Calculated values of band gap and effective electron mass follow for 7 crystals that contain nitrogen. Method: r2SCAN+rVV10. Program: VASP. Structures were not relaxed in these runs. They had been relaxed earlier with r2SCAN. Note on the mass column: it is taken from the formula and was not calculated.

```
crystal,band gap (eV),electron mass (mₑ),mean atomic mass (u)
Al2Ga3N5 (R3m),2.75,0.229,33
GaB4N5 (R3m),2.74,0.488,18
Si2SnN4 (Imma),2.28,0.366,33
Al2InN3 (Cmc2_1),1.95,0.256,35
ScAl2In2N5 (I-4m2),1.48,0.232,40
ScAlIn2N4 (I-4m2),1.30,0.181,45
Zr2As3S12N (Pm),1.08,0.771,45
```

Al2Ga3N5 has the largest band gap in the table, at 2.75 eV. Zr2As3S12N has the smallest, at 1.08 eV. In most cases, a higher mean atomic mass goes with a smaller band gap. An exception: Al2Ga3N5 has a higher mean atomic mass than GaB4N5 (33 u, 18 u), but a larger band gap (2.75 eV, 2.74 eV).